The table lists distance to the site's neighbours, maximum atomic spin moment, change in volume per atom and density of states near the Fermi level for 12 point defects in crystals that contain iridium, calculated with PBEsol in VASP 6.6.1.

| crystal | crystal structure | defect | mean distance to neighbours (Å) | max. spin moment of an atom (μB) | change in volume (%) | DOS within 0.4 eV of the Fermi level (states/eV per atom) |
|---|---|---|---|---|---|---|
| Co2Ir | P-3m1 | 25% Ni, −0.8% biaxial strain in the (0001) plane | 2.55 | 1.687 | -1.35 | 1.12 |
| Al4Co3Ir | P4/mmm | 16.7% Mn | 2.46 | 0.624 | 0.65 | 0.51 |
| Co5Ir3 | Fmm2 | 16.7% Au, −3.6% biaxial strain in the (100) plane | 2.58 | 1.625 | 1.58 | 1.21 |
| Al4Co2NiIr | P4/mmm | Zn-doped, cell of 32 atoms | 2.69 | 0.487 | 1.28 | 0.40 |
| Al2Co3Ir3 | P-6m2 | 11.1% Ni | 2.62 | 1.019 | 0.04 | 1.24 |
| Al3CoCuIr | P4mm | Cd-doped, cell of 24 atoms | 2.71 | 0.385 | 2.17 | 0.31 |
| Al4CoCu2Ir | P4mm | 25% Ge | 2.67 | 0.002 | 3.01 | 0.41 |
| IrRu | R-3m | Fe-doped, cell of 32 atoms | 2.67 | 2.093 | -0.44 | 0.95 |
| PtIr | Pmmn | Co-doped, cell of 32 atoms | 2.70 | 1.651 | -0.84 | 1.16 |
| Al2CoIr | P4/mmm | 6.25% Ga | 2.70 | 0.242 | 0.13 | 0.33 |
| Al4RhIr | P4/mmm | Mn-doped, cell of 24 atoms | 2.54 | 0.692 | -0.89 | 0.38 |
| Co2Pt3Ir | P-3m1 | 8.33% Pd | 2.69 | 1.859 | -0.21 | 1.23 |

Change in volume per atom is largest for Al4CoCu2Ir with 25% Ge, at 3.01 %, and smallest for Co2Ir with 25% Ni, at -1.35 %. In most pairs of crystals, the one with the larger change in volume per atom has the smaller maximum atomic spin moment. Compare Co5Ir3 with 16.7% Au and Al2CoIr with 6.25% Ga: change in volume per atom is 1.58 % and 0.13 %, maximum atomic spin moment is 1.625 μB and 0.242 μB. So Co5Ir3 with 16.7% Au has the larger change in volume per atom but the larger maximum atomic spin moment. A further case runs against the trend. Mn-doped Al4RhIr has a change in volume per atom of -0.89 % and a maximum atomic spin moment of 0.692 μB, while Co2Pt3Ir with 8.33% Pd has -0.21 % and 1.859 μB, so Co2Pt3Ir with 8.33% Pd has the larger change in volume per atom of the two, yet its maximum atomic spin moment is larger. Mean change in volume per atom: 0.81 % for the 9 crystals that contain cobalt, -0.72 % for the rest.